The table lists the bulk modulus, formation energy and Young's modulus of 15 crystals of space group C2/m, as calculated with MACE-MPA-0 in MACE.

```json
[
  {"crystal": "Gd2AlGaO6", "bulk modulus (GPa)": 157, "formation energy (eV/atom)": -2.95, "Young's modulus (GPa)": 186.4},
  {"crystal": "Mg4Zn3O7", "bulk modulus (GPa)": 161, "formation energy (eV/atom)": -2.24, "Young's modulus (GPa)": 223.3},
  {"crystal": "YInCu2O4", "bulk modulus (GPa)": 113, "formation energy (eV/atom)": -1.86, "Young's modulus (GPa)": 87.3},
  {"crystal": "Sr4ScNbSe8", "bulk modulus (GPa)": 46, "formation energy (eV/atom)": -1.53, "Young's modulus (GPa)": 48.5},
  {"crystal": "ZnSnO2", "bulk modulus (GPa)": 68, "formation energy (eV/atom)": -1.19, "Young's modulus (GPa)": 63.5},
  {"crystal": "Mg3Zn2Se5", "bulk modulus (GPa)": 65, "formation energy (eV/atom)": -0.91, "Young's modulus (GPa)": 95.8},
  {"crystal": "TiMo2SnS8", "bulk modulus (GPa)": 45, "formation energy (eV/atom)": -0.67, "Young's modulus (GPa)": 60.4},
  {"crystal": "Ta2As3P", "bulk modulus (GPa)": 145, "formation energy (eV/atom)": -0.48, "Young's modulus (GPa)": 197.2},
  {"crystal": "Al5Cu3Ru2", "bulk modulus (GPa)": 156, "formation energy (eV/atom)": -0.46, "Young's modulus (GPa)": 175.7},
  {"crystal": "Pt3Te2Se4", "bulk modulus (GPa)": 47, "formation energy (eV/atom)": -0.40, "Young's modulus (GPa)": 46.6},
  {"crystal": "TaWC", "bulk modulus (GPa)": 302, "formation energy (eV/atom)": -0.35, "Young's modulus (GPa)": 307.9},
  {"crystal": "Nb3Ni8", "bulk modulus (GPa)": 213, "formation energy (eV/atom)": -0.26, "Young's modulus (GPa)": 243.5},
  {"crystal": "Ge2SnS3", "bulk modulus (GPa)": 54, "formation energy (eV/atom)": -0.26, "Young's modulus (GPa)": 65.1},
  {"crystal": "Ge3SnTe2Se2", "bulk modulus (GPa)": 49, "formation energy (eV/atom)": -0.19, "Young's modulus (GPa)": 66.1},
  {"crystal": "FeAu3", "bulk modulus (GPa)": 131, "formation energy (eV/atom)": 0.14, "Young's modulus (GPa)": 84.8}
]
```

Crystals with a higher bulk modulus tend to have a higher Young's modulus as well. An exception is found in ZnSnO2 and Ge3SnTe2Se2: although the bulk modulus of ZnSnO2 is higher (68 GPa against 49 GPa), its Young's modulus is lower than that of Ge3SnTe2Se2 (63.5 GPa against 66.1 GPa). The 4 crystals that contain tin have a mean Young's modulus of 63.8 GPa, while the others have a mean of 154.3 GPa.